### Computed surface energy, band gap and mean nearest-neighbour distance for a set of films with (11-20) faces

The table below lists the surface energy, band gap and mean nearest-neighbour distance of 12 films with (11-20) faces, all calculated with PBEsol in Quantum ESPRESSO 7.5.

\begin{tabular}{lrrrrr}
\hline
crystal & crystal structure & film & surface energy (J/m²) & band gap (eV) & mean nearest-neighbour distance (Å) \\
\hline
MgPb2(11-20) & P-6m2 & 6.9 Å & 0.45 & 0.00 & 3.092 \\
LiMoO2(11-20) & R-3m & 6.9 Å & 1.88 & 0.00 & 2.010 \\
KTiSe2(11-20) & R3m & 5.6 Å & 0.36 & 0.00 & 2.660 \\
Al7Ni(11-20) & P-6m2 & 5.7 Å & 1.23 & 0.00 & 2.561 \\
In5Sb2As3(11-20) & R3m & 6.6 Å & 0.49 & 0.27 & 2.670 \\
Pb2SeS(11-20) & P3m1 & 10.4 Å & 0.43 & 0.39 & 2.750 \\
Hf2AgN3(11-20) & R-3m & 8.2 Å & 2.05 & 1.00 & 2.058 \\
ScGaN2(11-20) & R3m & 6.6 Å & 1.49 & 1.69 & 1.932 \\
Zn2SeS(11-20) & R3m & 5.8 Å & 0.48 & 2.11 & 2.301 \\
MgO2(11-20) & R-3m & 6.3 Å & 1.47 & 2.38 & 1.653 \\
Al2O3(11-20) & R3m & 10.6 Å & 1.61 & 3.37 & 1.810 \\
Ba2CaF6(11-20) & P-3m1 & 6.3 Å & 0.43 & 5.44 & 2.419 \\
\hline
\end{tabular}

The mean nearest-neighbour distance and the surface energy broadly run against each other: where the mean nearest-neighbour distance is larger, the surface energy is usually lower. A counterexample is provided by Hf2AgN3(11-20) and MgO2(11-20). With a mean nearest-neighbour distance of 2.058 Å, Hf2AgN3(11-20) lies above MgO2(11-20) at 1.653 Å, but its surface energy, at 2.05 J/m², is higher than the 1.47 J/m² found for MgO2(11-20). The surface energy spans a range from 0.36 J/m² for KTiSe2(11-20) to 2.05 J/m² for Hf2AgN3(11-20).